Table: density, mean nearest-neighbour distance and formation energy for crystals of three elements

This table holds the density, mean nearest-neighbour distance and formation energy for 14 crystals of three elements. None of it is measured: the numbers were computed with SevenNet-l3i5+D3(BJ), using SevenNet 0.13.0.

```
crystal,structure,density (g/cm³),mean nearest-neighbour distance (Å),formation energy (eV/atom)
Ga4SbAs3,Cm,5.356,2.48,-0.2266
HgZnTe2,R3m,6.865,2.71,-0.2358
ZnCd3Te4,Cm,5.718,2.74,-0.3577
Ga2SeS,P-6m2,4.550,2.41,-0.6345
GaAlN2,Pmn2_1,4.734,1.90,-1.0752
HfTiI8,P2,5.487,2.71,-1.1438
HgSb2O6,P-31m,7.338,2.06,-1.2292
LaH2F,P6/mmm,4.027,2.33,-1.7089
Li8PbO6,R-3,4.361,1.92,-1.8183
Mg2GeO4,P-3m1,3.970,1.86,-2.3683
Si3GeO8,P2/m,4.775,1.79,-2.4653
HfGeO4,P2/c,7.124,1.91,-2.5569
ZrSi3O8,P3m1,2.084,1.65,-2.7907
TiSiO4,P6_3mc,1.859,1.66,-2.8436
```

On the whole, the formation energy goes up as the mean nearest-neighbour distance goes up. Expect some exceptions. Take LaH2F (mean nearest-neighbour distance 2.33 Å, formation energy -1.7089 eV/atom) and GaAlN2 (mean nearest-neighbour distance 1.90 Å, formation energy -1.0752 eV/atom). The first has the larger mean nearest-neighbour distance, but its formation energy is lower, which goes against the trend. ZnCd3Te4 and Ga4SbAs3 likewise do not follow the tendency. Although ZnCd3Te4 has the larger mean nearest-neighbour distance of the two (2.74 Å versus 2.48 Å), ZnCd3Te4 has a lower formation energy, with -0.3577 eV/atom versus -0.2266 eV/atom for Ga4SbAs3.